Calculated volume per atom and density for crystals that contain scandium

This file holds volume per atom and density for 9 crystals that contain scandium. The values come from PET-OMAD-S calculations run in UPET 0.3.1. Unlike the other values, the mean atomic mass does not come from the calculations. It is fixed by the formula.

```
crystal      structure  volume per atom (Å³)  density (g/cm³)  mean atomic mass (u)
Sc6AlGa3N10       Amm2                10.469             5.12                  32.3
Sc2Fe           I4/mcm                17.827             4.53                  48.6
ScTaPb2S6        Fm-3m                22.620             6.11                  83.3
Sc3Ga2N5        I4/mmm                10.570             5.41                  34.4
Sc2AlN3           Immm                10.267             4.28                  26.5
Sc5InN6           C2/m                11.373             5.15                  35.3
ScAlInN3            Cc                13.153             4.81                  38.1
ScAlO3            Pnma                 9.265             4.30                  24.0
ScAlO3          I4/mcm                 9.342             4.26                  24.0
```

The volume per atom is largest for ScTaPb2S6 and smallest for ScAlO3 (Pnma). The values are 22.620 Å³ and 9.265 Å³. Sorting by mean atomic mass roughly sorts by volume per atom too. Crystals with a higher mean atomic mass mostly have a larger volume per atom. Of the crystals listed, 5 contain aluminium. On average their volume per atom is 10.499 Å³. The other crystals average 15.598 Å³.

Some of these crystals exist only on paper. The calculations do not show which ones can be made.